Calculated substitution energy and maximum gap near the Fermi level for 17 chlorine-doped crystals follow. Method: r2SCAN, program: VASP 6.6.1.

```json
[
  {"crystal": "SiC", "crystal structure": "P6_3mc", "defect": "Cl-doped, cell of 32 atoms", "substitution energy (eV)": 5.154, "max. gap near the Fermi level (eV)": 1.516},
  {"crystal": "MgCr2O4", "crystal structure": "I4_1/amd", "defect": "Cl-doped, cell of 28 atoms", "substitution energy (eV)": 4.716, "max. gap near the Fermi level (eV)": 1.904},
  {"crystal": "NbAlO4", "crystal structure": "Pbcn", "defect": "Cl-doped, cell of 48 atoms", "substitution energy (eV)": 4.607, "max. gap near the Fermi level (eV)": 3.171},
  {"crystal": "MgSb2O6", "crystal structure": "P4_2/mnm", "defect": "Cl-doped, cell of 36 atoms", "substitution energy (eV)": 4.576, "max. gap near the Fermi level (eV)": 1.496},
  {"crystal": "Mg2ZnCdO4", "crystal structure": "P4/mmm", "defect": "Cl-doped, cell of 32 atoms", "substitution energy (eV)": 4.542, "max. gap near the Fermi level (eV)": 0.860},
  {"crystal": "GeSn3O8", "crystal structure": "Immm", "defect": "Cl-doped, cell of 24 atoms", "substitution energy (eV)": 4.359, "max. gap near the Fermi level (eV)": 1.056},
  {"crystal": "K6Si2O7", "crystal structure": "P2_1/c", "defect": "Cl-doped, cell of 30 atoms", "substitution energy (eV)": 4.085, "max. gap near the Fermi level (eV)": 3.693},
  {"crystal": "GeNi2O4", "crystal structure": "spinel", "defect": "Cl-doped, cell of 56 atoms", "substitution energy (eV)": 3.972, "max. gap near the Fermi level (eV)": 0.382},
  {"crystal": "SrSnO3", "crystal structure": "Imma", "defect": "Cl-doped, cell of 40 atoms", "substitution energy (eV)": 3.855, "max. gap near the Fermi level (eV)": 2.057},
  {"crystal": "LiF", "crystal structure": "rock salt", "defect": "Cl-doped, cell of 54 atoms", "substitution energy (eV)": 3.837, "max. gap near the Fermi level (eV)": 9.138},
  {"crystal": "Ta2O5", "crystal structure": "Cmmm", "defect": "Cl-doped, cell of 28 atoms", "substitution energy (eV)": 3.726, "max. gap near the Fermi level (eV)": 2.887},
  {"crystal": "ZnWO4", "crystal structure": "P2/c", "defect": "Cl-doped, cell of 24 atoms", "substitution energy (eV)": 3.384, "max. gap near the Fermi level (eV)": 2.552},
  {"crystal": "GaP", "crystal structure": "zinc blende", "defect": "Cl-doped, cell of 32 atoms", "substitution energy (eV)": 2.473, "max. gap near the Fermi level (eV)": 1.480},
  {"crystal": "HfCu2Se3", "crystal structure": "C2/m", "defect": "Cl-doped, cell of 24 atoms", "substitution energy (eV)": 0.902, "max. gap near the Fermi level (eV)": 0.837},
  {"crystal": "Zr3Hf2S10", "crystal structure": "–", "defect": "Cl-doped, sheet, cell of 30 atoms", "substitution energy (eV)": -0.200, "max. gap near the Fermi level (eV)": 1.637},
  {"crystal": "SrHBr", "crystal structure": "P4/nmm", "defect": "Cl-doped, cell of 48 atoms", "substitution energy (eV)": -0.361, "max. gap near the Fermi level (eV)": 4.283},
  {"crystal": "GeSnSeS3", "crystal structure": "C2/m", "defect": "Cl-doped, cell of 24 atoms", "substitution energy (eV)": -0.860, "max. gap near the Fermi level (eV)": 0.408}
]
```

Cl-doped SiC has the highest substitution energy, 5.154 eV. Cl-doped GeSnSeS3 has the lowest, −0.860 eV. No clear link between maximum gap near the Fermi level and substitution energy appears in these data. Averaged over the 10 crystals that contain oxygen, substitution energy is 4.182 eV. Over the remaining crystals it is 1.564 eV.

All defects are neutral. Their energies refer to atoms exchanged with the pure elements.